Crystals with the rock-salt structure and their density, lattice parameter a and maximum zone-centre phonon frequency without LO shift

Table entries give the density, lattice parameter a and maximum zone-centre phonon frequency without LO shift for 11 crystals with the rock-salt structure. These values come from PET-OMAD-S calculations carried out in UPET.

```
crystal	density (g/cm³)	a (Å)	max. phonon at Γ, no LO shift (cm⁻¹)
SrTe	4.956	6.607	119.09
GaAs	6.429	5.307	127.81
CaTe	4.472	6.292	160.83
InP	5.944	5.462	171.88
AlAs	4.698	5.242	180.62
LiCl	2.168	5.064	198.07
HfGe	10.806	5.364	228.09
NaF	2.778	4.648	236.60
InN	8.502	4.651	295.82
VSi	4.660	4.830	436.05
VB	5.343	4.250	639.75
```

A larger lattice parameter a usually goes together with a lower maximum zone-centre phonon frequency without LO shift in this table. InP and GaAs run against this tendency. InP has the larger lattice parameter a (5.462 Å against 5.307 Å), yet its maximum zone-centre phonon frequency without LO shift is higher (171.88 cm⁻¹ against 127.81 cm⁻¹). The maximum zone-centre phonon frequency without LO shift ranges from 119.09 cm⁻¹ for SrTe to 639.75 cm⁻¹ for VB.